Density of states near the Fermi level, work function and surface energy of films that contain lithium

Below you find the density of states near the Fermi level, work function and surface energy of 9 films that contain lithium. None of these values were measured. They were calculated with PBEsol in GPAW.

| crystal | crystal structure | film | DOS within 0.2 eV of the Fermi level (states/eV per atom) | work function (eV) | surface energy (J/m²) |
|---|---|---|---|---|---|
| Li5Mg(10-10) | P-62m | 9.1 Å | 0.551 | 3.020 | 0.545 |
| Li2AgSn2(001) | I4_1/amd | 14.9 Å | 0.427 | 3.941 | 1.092 |
| Li6ZnAg(10-10) | R-3m | 6.5 Å | 0.415 | 2.898 | 0.711 |
| Li2AlGa2As(11-20) | P3m1 | 6.4 Å | 0.375 | 4.232 | 0.718 |
| Li5In4(11-20) | P-3m1 | 4.7 Å | 0.296 | 3.272 | 0.619 |
| Li2Si(11-20) | R-3m | 4.3 Å | 0.275 | 3.093 | 0.658 |
| Li2GaIr(110) | F-43m | 6.3 Å | 0.238 | 3.792 | 1.201 |
| Li4RhH4(001) | I4/m | 8.1 Å | 0.178 | 3.107 | 0.714 |
| Li2AgP(0001) | P6_3/mmc | 11.4 Å | 0.087 | 1.935 | 0.488 |

The surface energy is highest for Li2GaIr(110). Its value is 1.201 J/m². The surface energy is lowest for Li2AgP(0001). Its value is 0.488 J/m². A pattern appears when we sort by surface energy. As the surface energy becomes higher, the work function mostly becomes larger. Some crystals may break the pattern. Take Li6ZnAg(10-10) and Li5In4(11-20) as a counterexample. Their surface energy values are 0.711 J/m² and 0.619 J/m². Their work function values are 2.898 eV and 3.272 eV. So Li6ZnAg(10-10) has the higher surface energy, but its work function is smaller. Li6ZnAg(10-10) and Li2AlGa2As(11-20) make an instructive pair. The surface energy is 0.711 J/m² for Li6ZnAg(10-10) and 0.718 J/m² for Li2AlGa2As(11-20). The work function, however, is 2.898 eV for Li6ZnAg(10-10) and 4.232 eV for Li2AlGa2As(11-20).